For 10 crystals that contain germanium, we calculated the densities of states near the Fermi level. The calculations used PBEsol and were carried out in GPAW. The atomic positions and cells come from an earlier relaxation with PBE. The calculations did not produce the mean atomic mass. It follows from the formula of each crystal.

```
crystal            mean atomic mass (u)  DOS within 0.2 eV of the Fermi level (states/eV per atom)
HfSi3Ge2C2 (P3m1)                  54.0                                                      0.276
ZrTiSi2Ge2 (F222)                  56.8                                                      0.361
Ge3C (P2/m)                        57.5                                                      0.161
Zr4Si3Ge (P2/m)                    65.2                                                      0.426
Co3PtSi3Ge (R3)                    66.1                                                      0.460
Co2Pt2Si3Ge (Pm)                   83.1                                                      0.246
Ge3Sn (P2/m)                       84.1                                                      0.097
W2Si3Ge (Amm2)                     87.4                                                      0.128
InAg4Ge (P-6m2)                   103.2                                                      0.338
Ta4Si3Ge (Pmmm)                   110.1                                                      0.432
```

Knowing the density of states near the Fermi level of a crystal here says little about its mean atomic mass. Among the crystals, 7 contain silicon. Their mean density of states near the Fermi level is 0.333 states/eV per atom, compared with 0.199 states/eV per atom for the others.

The density of states near the Fermi level spans a range from 0.097 states/eV per atom for Ge3Sn to 0.460 states/eV per atom for Co3PtSi3Ge. By density of states near the Fermi level, Zr4Si3Ge and Ta4Si3Ge are close to twins, at 0.426 states/eV per atom and 0.432 states/eV per atom. By mean atomic mass, they are clearly apart, at 65.2 u and 110.1 u.